Bulk modulus, Young's modulus and mean nearest-neighbour distance in crystals of two elements, computed values

This table holds the bulk modulus, Young's modulus and mean nearest-neighbour distance of 14 crystals of two elements. The numbers come from SevenNet-l3i5 calculations run in SevenNet.

| crystal | structure | bulk modulus (GPa) | Young's modulus (GPa) | mean nearest-neighbour distance (Å) |
|---|---|---|---|---|
| Ge3N4 | I-43d | 181.92 | 251.3 | 1.864 |
| ScN | P6_3/mmc | 126.39 | 140.7 | 2.152 |
| ErH2 | fluorite | 93.95 | 114.1 | 2.221 |
| Hf8C5 | R-3m | 166.38 | 219.4 | 2.273 |
| CdO | rock salt | 126.66 | 113.2 | 2.393 |
| Fe3Pd | Cu3Au type | 142.69 | 70.3 | 2.642 |
| RhRu11 | Pmm2 | 301.37 | 223.1 | 2.659 |
| ErS | rock salt | 101.59 | 90.4 | 2.733 |
| VPd3 | Cu3Au type | 178.46 | 176.6 | 2.762 |
| Pd3Rh | Cu3Au type | 177.74 | 162.2 | 2.777 |
| NbIr3 | Cu3Au type | 310.95 | 289.6 | 2.780 |
| PdPt3 | Cu3Au type | 223.24 | 162.2 | 2.806 |
| Bi3Sb5 | R3m | 39.11 | 35.2 | 2.979 |
| LaMg7 | P4/mmm | 34.94 | 30.1 | 3.186 |

The bulk modulus spans from 34.94 GPa for LaMg7 to 310.95 GPa for NbIr3. Compare the bulk modulus and Young's modulus columns. Mostly, where the bulk modulus is higher, the Young's modulus is higher too. The trend is not strict. For Fe3Pd the bulk modulus is 142.69 GPa, for ErH2 it is 93.95 GPa. So Fe3Pd has the higher bulk modulus. But the Young's modulus of Fe3Pd (70.3 GPa) is lower than that of ErH2 (114.1 GPa).